## Table of effective electron mass and Debye temperature for crystals that contain oxygen

Here are 13 crystals that contain oxygen. The effective electron mass and Debye temperature in each row come from r2SCAN calculations run in the unnamed code.

```
crystal,structure,electron mass (mₑ),elastic Debye temperature (K)
Ba2GaOsO6,Fm-3m,1.22,470.48
Sr2LiReO6,Fm-3m,0.97,443.19
Ti3GeO8,C2/m,0.84,791.20
ScAl2GaO6,R3,0.50,771.31
SiO2,P3_221,0.50,569.07
SbNO,I2_12_12_1,0.45,202.85
Gd3GaO6,R3,0.44,377.89
Mg2CdHg3O6,C2/m,0.44,232.75
KTaO3,cubic perovskite,0.42,621.35
Mg4HfSiO8,F-43m,0.40,598.01
ScGaIn2O6,R3,0.31,525.63
MgZnCdO3,P3m1,0.27,328.49
MgZnIn4O8,F-43m,0.24,456.53
```

The Debye temperature ranges from 202.85 K for SbNO up to 791.20 K for Ti3GeO8. Between the Debye temperature and the effective electron mass there is no clear pattern here.